## The band gaps of crystals that contain sulfur

We calculate the band gaps of 17 crystals that contain sulfur with DD-r2SCANH in VASP 6.6.1, and the following table reports the results. A relaxation with HSE06+D3 precedes these calculations and fixes the crystal structures. The calculations do not produce the mean atomic mass. We obtain it from the formula.

| crystal | band gap (eV) | mean atomic mass (u) |
|---|---|---|
| Ga8Se5S3 (P3m1) | 2.4 | 65.55 |
| CS2 (P4_2/mnm) | 5.8 | 25.38 |
| HgS (P3_221) | 2.7 | 116.33 |
| Mg2In2Te2S3 (P-3m1) | 2.3 | 69.96 |
| CS2 (Pa-3) | 6.2 | 25.38 |
| Mg2Al2Te2S3 (P-3m1) | 3.5 | 50.44 |
| CS2 (rutile) | 5.8 | 25.38 |
| SnS2 (P6_3mc) | 2.5 | 60.94 |
| MoS2 (R3m) | 1.5 | 53.36 |
| Mg2Ga2Te2S3 (P-3m1) | 2.4 | 59.94 |
| CS2 (Pnma) | 5.8 | 25.38 |
| Bi2S2O (P4/nmm) | 1.3 | 99.62 |
| CS2 (Cmce) | 5.8 | 25.38 |
| H5C5SN3 (P-1) | 4.5 | 9.94 |
| CSO (R3m) | 8.6 | 20.02 |
| WS2 (P6_3/mmc) | 1.7 | 82.65 |
| H2C7S6 (P-1) | 3.0 | 18.56 |

As a rule, though not without exception, the crystals with the higher mean atomic mass show the smaller band gap. HgS and MoS2 depart from the trend. With a mean atomic mass of 116.33 u, HgS exceeds MoS2 (53.36 u), yet the band gap of HgS, 2.7 eV, is larger than that of MoS2, 1.5 eV. CS2 (Pa-3) and H5C5SN3 form a further exception. CS2 (Pa-3) has the higher mean atomic mass (25.38 u against 9.94 u), but its band gap of 6.2 eV is larger than the 4.5 eV of H5C5SN3. CSO shows the largest band gap in the table (8.6 eV), while Bi2S2O shows the smallest (1.3 eV). Not every crystal in this set is known to be makeable, since calculations of this kind do not decide the question. Some exist only on paper.